# Grüneisen parameter, elastic constant C44, lattice parameter a and heat capacity at 300 K of crystals of the CsCl type

The table below lists the Grüneisen parameter, elastic constant C44, lattice parameter a and heat capacity at 300 K of 10 crystals of the CsCl type, all calculated with PBEsol in VASP.

| crystal | Grüneisen parameter at 300 K | C44 (GPa) | a (Å) | isobaric heat capacity at 300 K (J/(K·mol of atoms)) |
|---|---|---|---|---|
| MgAg | 2.02 | 55.9 | 3.28 | 24.7 |
| ScAl | 1.55 | 96.8 | 3.35 | 23.3 |
| ZnAu | 3.46 | 57.9 | 3.13 | 26.1 |
| VCr | 1.57 | 34.6 | 2.88 | 22.9 |
| CuPd | 2.17 | 106.3 | 2.96 | 24.6 |
| LuHg | 1.79 | 46.7 | 3.59 | 25.7 |
| MgRh | 1.76 | 82.4 | 3.08 | 23.6 |
| ZnRh | 2.14 | 120.3 | 2.98 | 24.4 |
| MgHg | 2.15 | 25.2 | 3.44 | 25.5 |
| FeSi | 2.05 | 107.5 | 2.73 | 21.4 |

As a rule of thumb for this table, the heat capacity at 300 K is higher in crystals whose lattice parameter a is larger. ScAl and CuPd go against this. Although ScAl has the larger lattice parameter a of the two, 3.35 Å against 2.96 Å, its heat capacity at 300 K is lower, 23.3 J/(K·mol of atoms) against 24.6 J/(K·mol of atoms). A similar exception appears for MgHg and ZnAu. Here the lattice parameter a of MgHg is larger, 3.44 Å against 3.13 Å for ZnAu, but the heat capacity at 300 K of MgHg is lower: 25.5 J/(K·mol of atoms) compared with 26.1 J/(K·mol of atoms). The largest lattice parameter a belongs to LuHg (3.59 Å). The smallest lattice parameter a belongs to FeSi (2.73 Å).